Minimum direct gap, ionisation energy and electron affinity of sheets that contain titanium

For 12 sheets that contain titanium the table gives minimum direct gap, ionisation energy and electron affinity, each value calculated at the PBEsol level with GPAW.

| crystal | minimum direct gap (eV) | ionisation energy (eV) | electron affinity (eV) |
|---|---|---|---|
| TiS2 | 1.004 | 6.76 | 6.101 |
| TiSn3S8 | 0.941 | 6.40 | 5.978 |
| TiO2 | 2.788 | 8.49 | 5.864 |
| HfTiSe2S2 | 0.656 | 6.32 | 5.761 |
| TiCdCl6 | 2.053 | 7.76 | 5.740 |
| ZrTi2S6 | 0.314 | 5.90 | 5.692 |
| TiSe2 | 0.749 | 6.08 | 5.662 |
| ZrTiSn2Se8 | 0.498 | 5.85 | 5.455 |
| ZrTiSnSe6 | 0.441 | 5.57 | 5.390 |
| ZrHfTiSe6 | 0.588 | 5.36 | 5.283 |
| TiS3 | 0.227 | 5.40 | 5.176 |
| TiGeO3 | 1.997 | 5.69 | 3.980 |

Looking across the table, a larger minimum direct gap tends to come with a higher ionisation energy. The tendency does not hold for every pair. TiGeO3 has the larger minimum direct gap (1.997 eV against 0.656 eV for HfTiSe2S2), yet its ionisation energy of 5.69 eV is lower than that of HfTiSe2S2, at 6.32 eV. We see the same kind of exception again with ZrHfTiSe6 and ZrTi2S6. Here ZrHfTiSe6 has the larger minimum direct gap, 0.588 eV against 0.314 eV for ZrTi2S6, so you might expect its ionisation energy to follow, but the ionisation energy of ZrHfTiSe6 is lower, at 5.36 eV compared with 5.90 eV.